**Results for crystals that contain niobium: volume per atom, density and density of states near the Fermi level**

For 15 crystals that contain niobium, the volume per atom, density and density of states near the Fermi level were calculated with PBEsol using Quantum ESPRESSO 7.5, and the table gives the results. No calculation enters the mean atomic mass, which the formula alone fixes.

| crystal | structure | mean atomic mass (u) | volume per atom (Å³) | density (g/cm³) | DOS within 0.2 eV of the Fermi level (states/eV per atom) |
|---|---|---|---|---|---|
| TaNbSe5 | I4mm | 96 | 38.830 | 4.085 | 0.52 |
| NbS | zinc blende | 62 | 20.127 | 5.155 | 1.21 |
| HfNbS4 | P-4m2 | 67 | 18.757 | 5.897 | 0.75 |
| Ti3Nb2N5 | Immm | 40 | 9.791 | 6.775 | 0.44 |
| NbAl2Ru | I-4m2 | 62 | 14.936 | 6.891 | 0.53 |
| Zr3NbC4 | R-3m | 52 | 12.238 | 7.032 | 0.27 |
| TaNb3P4 | C2/m | 73 | 15.890 | 7.623 | 0.70 |
| ZrNbN2 | P4/mmm | 53 | 11.119 | 7.921 | 0.43 |
| Nb2N | P-31m | 67 | 13.169 | 8.399 | 0.39 |
| Nb6AlPt | Pm-3 | 97 | 16.935 | 9.554 | 1.39 |
| TaNb3C4 | Pmmm | 63 | 10.984 | 9.594 | 0.34 |
| NbMo3 | Cu3Au type | 95 | 16.150 | 9.787 | 1.53 |
| Ta3Nb5 | Pmmm | 126 | 17.536 | 11.924 | 1.42 |
| HfTaNbN3 | P3m1 | 82 | 10.760 | 12.716 | 0.38 |
| NbW2 | Fmmm | 154 | 16.207 | 15.730 | 0.44 |

Crystals with a higher density of states near the Fermi level mostly have a larger volume per atom as well. The tendency fails for NbMo3 and TaNbSe5. Although NbMo3 has the higher density of states near the Fermi level, 1.53 states/eV per atom against 0.52 states/eV per atom, its volume per atom of 16.150 Å³ is smaller than the 38.830 Å³ of TaNbSe5. Ti3Nb2N5 is a further exception. Its density of states near the Fermi level is higher than that of Zr3NbC4 (0.44 states/eV per atom against 0.27 states/eV per atom), yet its volume per atom is smaller than that of Zr3NbC4 (9.791 Å³ against 12.238 Å³).